## Results for crystals that contain tantalum (electronic permittivity, formation energy and mean nearest-neighbour distance)

I calculated the electronic permittivity, formation energy and mean nearest-neighbour distance of 6 crystals that contain tantalum with r2SCAN, using the unnamed code, and the values are collected in the table below. The mean atomic mass I list is simply worked out from the formula of each crystal.

| crystal | structure | electronic relative permittivity | formation energy (eV/atom) | mean nearest-neighbour distance (Å) | mean atomic mass (u) |
|---|---|---|---|---|---|
| TaNbV2O10 | Pm | 5.063 | -2.696 | 1.7679 | 38.3 |
| Li2TaNbO6 | R-3 | 5.291 | -2.849 | 1.9834 | 38.4 |
| LaMg2TaO6 | C2/m | 3.868 | -3.088 | 2.0081 | 46.4 |
| Rb2KTa3O9 | P3m1 | 4.835 | -2.862 | 2.1151 | 59.8 |
| Ba3TaNbO8 | R3m | 3.510 | -3.198 | 2.0303 | 62.6 |
| TaCu3SeS3 | R3m | 6.026 | -0.708 | 2.3327 | 68.3 |

I get the largest mean nearest-neighbour distance for TaCu3SeS3 (2.3327 Å) and the smallest mean nearest-neighbour distance for TaNbV2O10 (1.7679 Å). Where the mean atomic mass is higher, the mean nearest-neighbour distance is mostly larger as well. Compare Ba3TaNbO8 with Rb2KTa3O9. The mean atomic mass of Ba3TaNbO8 is 62.6 u, that of Rb2KTa3O9 59.8 u, but the mean nearest-neighbour distance of Ba3TaNbO8, 2.0303 Å, is smaller than that of Rb2KTa3O9, 2.1151 Å.